The table lists the band gap, mean nearest-neighbour distance and maximum zone-centre phonon frequency without LO shift of 11 crystals of space group Imma, all calculated with PBEsol in the unnamed code.

| crystal | band gap (eV) | mean nearest-neighbour distance (Å) | max. phonon at Γ, no LO shift (cm⁻¹) |
|---|---|---|---|
| YAlO3 | 4.4 | 1.95 | 757 |
| Mg2SnO4 | 2.7 | 2.02 | 633 |
| Ca2SnO4 | 2.1 | 2.13 | 591 |
| LuScZr2O7 | 2.0 | 2.10 | 788 |
| PtSnS4 | 0.6 | 2.41 | 339 |
| Cd2SnO4 | 0.3 | 2.12 | 592 |
| PtSnSe4 | 0.2 | 2.54 | 230 |
| AlCuMo | 0.0 | 2.52 | 547 |
| TiMoN | 0.0 | 2.02 | 639 |
| NbCoRu | 0.0 | 2.55 | 342 |
| TaAlCu | 0.0 | 2.59 | 515 |

Crystals with a higher maximum zone-centre phonon frequency without LO shift mostly have a smaller mean nearest-neighbour distance. An exception appears between TaAlCu (maximum zone-centre phonon frequency without LO shift 515 cm⁻¹, mean nearest-neighbour distance 2.59 Å) and PtSnS4 (maximum zone-centre phonon frequency without LO shift 339 cm⁻¹, mean nearest-neighbour distance 2.41 Å). The maximum zone-centre phonon frequency without LO shift is higher for TaAlCu, but its mean nearest-neighbour distance is larger. The 5 crystals that contain oxygen have a mean maximum zone-centre phonon frequency without LO shift of 672 cm⁻¹, the others one of 435 cm⁻¹. As usual for PBEsol, the calculated band gaps are likely smaller than measured ones.